### Crystals that contain rhenium: calculated density, mean nearest-neighbour distance and formation energy

The table below gives the density, mean nearest-neighbour distance and formation energy for 7 crystals that contain rhenium. All values were obtained from PBE calculations carried out in CP2K 2026.2.

```
crystal             density (g/cm³)  mean nearest-neighbour distance (Å)  formation energy (eV/atom)
Re6GePbC2 (P4/mmm)           16.687                                 2.23                        0.69
TiReSi (P-62m)               10.046                                 2.51                       -0.72
Re3MoSb2S4 (Pm)               8.938                                 2.44                       -0.23
ReO3 (ReO3 type)              7.315                                 1.88                       -1.73
ReWO6 (P4/mmm)                7.139                                 1.88                       -2.01
Re3MoO12 (P4/mmm)             6.522                                 1.87                       -1.77
ReMoO6 (P42_12)               5.793                                 1.86                       -1.78
```

In general, the density increases with the mean nearest-neighbour distance, so that a larger mean nearest-neighbour distance mostly goes along with a higher density. Comparing TiReSi and Re6GePbC2 shows a deviation from this behaviour, since TiReSi combines a larger mean nearest-neighbour distance (2.51 Å against 2.23 Å) with a density that is lower (10.046 g/cm³ against 16.687 g/cm³). With a mean nearest-neighbour distance of 2.51 Å, TiReSi stands at the upper end of the range, while ReMoO6, at 1.86 Å, marks the lower end.

Volumes obtained with PBE are usually slightly larger than measured ones, which makes the densities slightly too low.